For 11 bromine vacancies, gap between filled and empty levels and defect formation energy were calculated with PBEsol in GPAW 26.7.0 and are tabulated below.

```
crystal,crystal structure,defect,gap between filled and empty levels (eV),defect formation energy (eV)
LiBr,wurtzite,"Br vacancy, cell of 35 atoms",0.76,0.94
CaBr2,P4_2/mnm,"Br vacancy, cell of 23 atoms",0.49,4.23
K2BrCl,P4/mmm,"Br vacancy, cell of 31 atoms",0.20,4.21
Cs2IBr,I4/mmm,"Br vacancy, −0.8% biaxial strain in the (001) plane, cell of 31 atoms",0.17,4.12
MgSn2Br6,P-31m,"Br vacancy, cell of 26 atoms",0.09,2.56
Cs3RbI2Br2,R-3m,"Br vacancy, cell of 31 atoms",0.05,4.07
Cs3I2Br,Cmmm,"Br vacancy, cell of 23 atoms",0.02,4.12
Cs5Br2Cl3,Cmmm,"Br vacancy, cell of 29 atoms",0.00,4.20
Cs2Ge2I3Br3,Cm,"Br vacancy (next to 1 Ge), cell of 29 atoms",0.00,2.76
Hg3Te2Br2,I2_13,"Br vacancy, cell of 27 atoms",0.00,2.00
CsBr,rock salt,"Br vacancy, cell of 31 atoms",0.00,4.09
```

The defect formation energy barely separates the Br vacancy in CaBr2 (4.23 eV) from the Br vacancy in Cs5Br2Cl3 (4.20 eV), whereas the gap between filled and empty levels does: 0.49 eV against 0.00 eV. The gap between filled and empty levels appears unrelated to the defect formation energy within this set. The mean gap between filled and empty levels is 0.04 eV for the 6 crystals that contain caesium and 0.31 eV for all others.